### Crystals of three elements and their calculated formation energies

We calculated the formation energies of 11 crystals of three elements using r2SCAN as implemented in GPAW, and the results are collected in the following table. The mean atomic mass requires no calculation, as it is fixed by the chemical formula.

| crystal | structure | formation energy (eV/atom) | mean atomic mass (u) |
|---|---|---|---|
| WSiC2 | Pmc2_1 | 0.31 | 59 |
| Co6WMo | P-6m2 | 0.10 | 79 |
| ZnGaAu | P-62m | -0.14 | 111 |
| TiWSi4 | Cmme | -0.34 | 57 |
| GaIr2Ge | Pmc2_1 | -0.36 | 132 |
| Ti5Al10Rh | P4mm | -0.52 | 38 |
| GaAlAs2 | Pmn2_1 | -0.54 | 62 |
| ZrTa6C7 | C2/m | -0.79 | 90 |
| Ta6CN2 | P-31m | -0.93 | 125 |
| Ta5WN6 | Pmm2 | -1.14 | 98 |
| BaRu2O6 | P-31m | -1.58 | 48 |

The formation energy ranges from -1.58 eV/atom for BaRu2O6 to 0.31 eV/atom for WSiC2. Within this table, the formation energy and the mean atomic mass show no clear relation to each other. Averaged over the 3 crystals that contain tantalum, the formation energy is -0.95 eV/atom, compared with -0.38 eV/atom for the others.